**Sheets that contain selenium: maximum atomic spin moment and mean nearest-neighbour distance**

For 21 sheets that contain selenium, the maximum atomic spin moment and mean nearest-neighbour distance were calculated with PBEsol, using GPAW, and the results are collected in the following table.

```
crystal     max. spin moment of an atom (μB)  mean nearest-neighbour distance (Å)
CrMoGe2Se6                              2.75                               2.4260
MnBi2Se4                                4.13                               2.7664
VW2Se2S4                                0.00                               2.3916
VPtSe2S2                                1.16                               2.4141
CrAgP2Se6                               2.68                               2.3085
NiSe                                    0.61                               2.3099
Zr2TiVSe8                               1.03                               2.5522
TiVSe2S2                                0.44                               2.3998
Zr2TiMoSe8                              0.48                               2.5741
Mn2SbPSe6                               3.57                               2.4131
Mn2P2SeS5                               3.91                               2.1560
Zr2VWSe8                                1.09                               2.5538
Mn2TeSe                                 1.51                               2.4042
NbCrSeS3                                2.14                               2.3746
Fe2TeSe                                 1.73                               2.4138
NbCrSe2S2                               2.17                               2.4072
VSnSe4                                  0.45                               2.5248
CrAsSe4                                 2.23                               2.4712
MnSeS                                   2.55                               2.3403
MnGeP2Se6                               4.04                               2.3153
NbCrSe3S                                2.20                               2.4208
```

The largest maximum atomic spin moment is found for MnBi2Se4 and the smallest for VW2Se2S4. The maximum atomic spin moment does not follow the mean nearest-neighbour distance in any evident way here. Although the mean nearest-neighbour distance is almost equal for Mn2SbPSe6 (2.4131 Å) and Fe2TeSe (2.4138 Å), the maximum atomic spin moment differs markedly, at 3.57 μB against 1.73 μB. A mean maximum atomic spin moment of 3.55 μB is found for the 4 crystals that contain phosphorus, compared with 1.57 μB for the rest.